## Computed density and mean nearest-neighbour distance of selected crystals of space group Imm2

The density and mean nearest-neighbour distance shown for the following 9 crystals of space group Imm2 were obtained by calculation, with PET-OMat-S as the method and UPET as the code. The mean atomic mass in the table follows from the chemical formula alone.

| crystal | mean atomic mass (u) | density (g/cm³) | mean nearest-neighbour distance (Å) |
|---|---|---|---|
| Al2Ga3Sb4As | 83 | 4.750 | 2.6446 |
| B5As3N2 | 31 | 4.899 | 1.7642 |
| CoNiPdSi6 | 44 | 5.187 | 2.3481 |
| EuAl2In2 | 87 | 5.788 | 2.8607 |
| MgSn2Pb2Se5 | 107 | 6.478 | 2.9324 |
| PtSi2SnC2 | 66 | 7.582 | 2.0046 |
| Cd2ReC2 | 87 | 7.585 | 2.1614 |
| TiTa2IrO8 | 61 | 8.742 | 1.9988 |
| TiTaWC3 | 75 | 11.671 | 2.1792 |

- The largest mean nearest-neighbour distance in the table belongs to MgSn2Pb2Se5, at 2.9324 Å, and the smallest to B5As3N2, at 1.7642 Å.
- In most cases, a crystal whose mean atomic mass is higher also has a larger mean nearest-neighbour distance.
- For PtSi2SnC2 and CoNiPdSi6, the relation is reversed. The mean atomic mass of PtSi2SnC2 is higher (66 u against 44 u), but its mean nearest-neighbour distance is smaller (2.0046 Å against 2.3481 Å).